### Point defects in crystals that contain hafnium and their outward shift of the neighbours and maximum shift of a host atom

For 13 point defects in crystals that contain hafnium, the outward shift of the neighbours and maximum shift of a host atom were calculated with MACE-MPA-0+D3(BJ), using MACE, and the results are collected in the following table.

| crystal | crystal structure | defect | mean outward shift of neighbours (Å) | max. shift of a host atom (Å) |
|---|---|---|---|---|
| HfSeS | P3m1 | Se vacancy (site 2 of 3), cell of 35 atoms | 0.1 | 0.138 |
| ZrHf2TiO8 | Pm | Hf vacancy (site 1 of 2), cell of 23 atoms | 0.2 | 0.558 |
| ZrHfTi2S8 | P3m1 | Zr-on-Ti antisite (site 2 of 2), cell of 36 atoms | 0.1 | 0.111 |
| HfGeSn2O8 | Pm | Sn vacancy (site 2 of 2), cell of 23 atoms | 0.2 | 0.902 |
| HfSn3O8 | Cmmm | Sn vacancy (site 1 of 2), cell of 23 atoms | 0.1 | 0.489 |
| ZrHfSi2O8 | I-4m2 | Si vacancy (site 2 of 2), cell of 35 atoms | 0.0 | 0.069 |
| HfSe2 | CdI2 type | Se vacancy, cell of 26 atoms | 0.3 | 0.268 |
| Zr3Hf3N8 | Imm2 | Zr vacancy (6-fold site), cell of 27 atoms | 0.1 | 0.198 |
| HfSnSe4 | P-3m1 | Se vacancy (next to 3 Hf), cell of 23 atoms | 0.2 | 0.178 |
| HfNCl | Pmmn | N vacancy, cell of 23 atoms | 0.1 | 0.167 |
| ZrHf2Se6 | C2/m | Zr-on-Hf antisite, cell of 27 atoms | 0.0 | 0.028 |
| Zr3HfO8 | Pmm2 | O vacancy (site 5 of 6), cell of 23 atoms | 0.1 | 0.103 |
| ZrHfTi2O8 | P2 | Hf-on-Ti antisite (site 2 of 2), cell of 24 atoms | 0.1 | 0.124 |

A tendency can be seen in the table: a larger outward shift of the neighbours mostly comes with a larger maximum shift of a host atom. Not every pair follows this pattern. For the Se vacancy in HfSnSe4 the outward shift of the neighbours is 0.2 Å and for the Sn vacancy in HfSn3O8 it is 0.1 Å, so the Se vacancy in HfSnSe4 has the larger outward shift of the neighbours, yet the maximum shift of a host atom of the Se vacancy in HfSnSe4, 0.178 Å, is smaller than the 0.489 Å of the Sn vacancy in HfSn3O8. A mean maximum shift of a host atom of 0.523 Å is found for the 3 crystals that contain tin, compared with 0.176 Å for the rest.